### Band gap and mean nearest-neighbour distance computed for crystals that contain oxygen

This table lists the band gap and mean nearest-neighbour distance of 10 crystals that contain oxygen, calculated with PBEsol in Quantum ESPRESSO. The column of mean atomic mass is computed from composition, not from the calculations.

| crystal | band gap (eV) | mean atomic mass (u) | mean nearest-neighbour distance (Å) |
|---|---|---|---|
| Mg2TiGeO6 (R3) | 3.322 | 26.51 | 1.90 |
| Si3SnO8 (P2) | 3.745 | 27.58 | 1.78 |
| CaFeO3 (cubic perovskite) | 0.000 | 28.78 | 2.02 |
| TiGeO4 (P-4m2) | 2.038 | 30.75 | 1.85 |
| Na2LiRh3O6 (C2/m) | 1.200 | 38.14 | 2.11 |
| Sr2TiNbO6 (I4/m) | 0.000 | 41.20 | 2.11 |
| ZrHfSiO6 (P2) | 4.716 | 43.75 | 1.77 |
| BaSrTiNbO6 (P4/mmm) | 0.000 | 46.17 | 2.14 |
| Y2TaNbO8 (P2) | 3.571 | 48.30 | 1.97 |
| InAg3O2 (Cmme) | 0.000 | 78.40 | 2.10 |

As a tendency, the band gap is smaller for crystals whose mean nearest-neighbour distance is larger. Na2LiRh3O6 and CaFeO3 run against the tendency: with a mean nearest-neighbour distance of 2.11 Å against 2.02 Å, Na2LiRh3O6 has the larger mean nearest-neighbour distance, whereas its band gap, 1.200 eV against 0.000 eV, is larger.